### Table of surface energy, net spin moment per atom and work function for films with (101) faces

The table below lists the surface energy, net spin moment per atom and work function of 8 films with (101) faces, all calculated with PBEsol in SIESTA 5.4.2.

```
crystal        crystal structure    film  surface energy (J/m²)  net moment per atom (μB)  work function (eV)
FeNi(101)                 P4/mmm  12.1 Å                   2.87                     1.655                 4.8
CaCo2As2(101)             I4/mmm   3.7 Å                   1.31                     0.000                 4.5
SrCo2P2(101)              I4/mmm   3.5 Å                   1.56                     0.298                 4.3
Fe2B(101)                 I4/mcm   4.8 Å                   3.29                     1.407                 4.2
SrCo2As2(101)             I4/mmm  11.1 Å                   1.21                     0.000                 4.1
RbFe2As2(101)             I4/mmm   3.6 Å                   1.02                     0.894                 4.0
CrSb2(101)                I4/mcm   4.2 Å                   0.61                     1.261                 3.9
KFe2As2(101)              I4/mmm   7.1 Å                   1.08                     0.677                 3.8
```

- If you plot the surface energy against the work function, most points follow a rising trend, so a larger work function usually means a higher surface energy.
- Contrary to this tendency, CaCo2As2(101) has a larger work function than Fe2B(101) (4.5 eV against 4.2 eV), while its surface energy is lower (1.31 J/m² against 3.29 J/m²).
- Of all the crystals here, Fe2B(101) has the highest surface energy (3.29 J/m²), while CrSb2(101) has the lowest (0.61 J/m²).